### Crystals of space group Pmmm: maximum zone-centre phonon frequency without LO shift, shear modulus and longitudinal speed of sound

The table below lists the maximum zone-centre phonon frequency without LO shift, shear modulus and longitudinal speed of sound of 12 crystals of space group Pmmm. All values were calculated with PET-OMat-S in UPET.

```
crystal    max. phonon at Γ, no LO shift (cm⁻¹)  shear modulus (GPa)  longitudinal speed of sound (km/s)
NiPtIr2                                     212                123.6                                 4.8
Hf2TiVO8                                    782                103.4                                 7.1
Ti2TaIrO8                                   754                 93.6                                 6.9
Mn2Ni5Pt                                    273                 92.1                                 5.3
Ta2AlIr                                     318                 85.4                                 4.6
TiNbSi2                                     388                 63.8                                 6.6
TiTaAlRu                                    359                 62.2                                 5.2
AlNiCu                                      392                 48.9                                 5.6
MgSnS2                                      304                 30.4                                 5.1
InNiAu2                                     163                 28.6                                 3.4
CaLiAlAs2                                   377                 12.3                                 4.3
CsCdI2Cl                                    197                  8.1                                 2.5
```

The lowest longitudinal speed of sound in this set, 2.5 km/s, belongs to CsCdI2Cl, and the highest longitudinal speed of sound, 7.1 km/s, belongs to Hf2TiVO8. It can be seen that longitudinal speed of sound and maximum zone-centre phonon frequency without LO shift mostly rise together: the crystals with a higher longitudinal speed of sound usually have a higher maximum zone-centre phonon frequency without LO shift. An exception to this tendency is formed by Mn2Ni5Pt and CaLiAlAs2. The longitudinal speed of sound of Mn2Ni5Pt is higher (5.3 km/s against 4.3 km/s), yet its maximum zone-centre phonon frequency without LO shift (273 cm⁻¹) is lower than that of CaLiAlAs2 (377 cm⁻¹). The 4 crystals that contain titanium have a mean longitudinal speed of sound of 6.5 km/s. For the others, a mean of 4.5 km/s is found.

Calculations like these are not able to show that every one of these crystals can be made. A number of them exist only on paper.